For 14 crystals of space group C2, the shear modulus and formation energy were calculated with SevenNet-0 in SevenNet. The results are given below.

```
crystal         shear modulus (GPa)  formation energy (eV/atom)
Al8Cu3Ir                       5.96                      -0.348
Mg10GeBi                       7.00                      -0.030
ZnCd6Hg3Te8Se2                10.32                      -0.417
Li2Ga2SeS3                    18.03                      -0.997
HfSi4Ge2SnO16                 22.34                      -2.409
LiScBi2O7                     28.60                      -1.532
La3YTe4O4                     29.15                      -2.453
Si4GeSnO12                    29.22                      -2.382
Sc5Zr3Si8                     39.43                      -0.873
LaYSi2O7                      45.81                      -3.252
HfTaSi2Ge2                    53.66                      -0.419
SnC3O8                        54.77                      -1.030
LaYTa2O8                      55.65                      -3.285
NaLiAl2Si4O12                 72.36                      -2.794
```

In general, a higher formation energy goes with a lower shear modulus in this table. Compare HfTaSi2Ge2 and HfSi4Ge2SnO16: the formation energy is -0.419 eV/atom for HfTaSi2Ge2 and -2.409 eV/atom for HfSi4Ge2SnO16, so HfTaSi2Ge2 has the higher formation energy. Its shear modulus is nevertheless higher, at 53.66 GPa against 22.34 GPa. Crystals that contain oxygen, 8 in total, average 42.24 GPa in shear modulus, compared with 22.40 GPa for the remaining ones.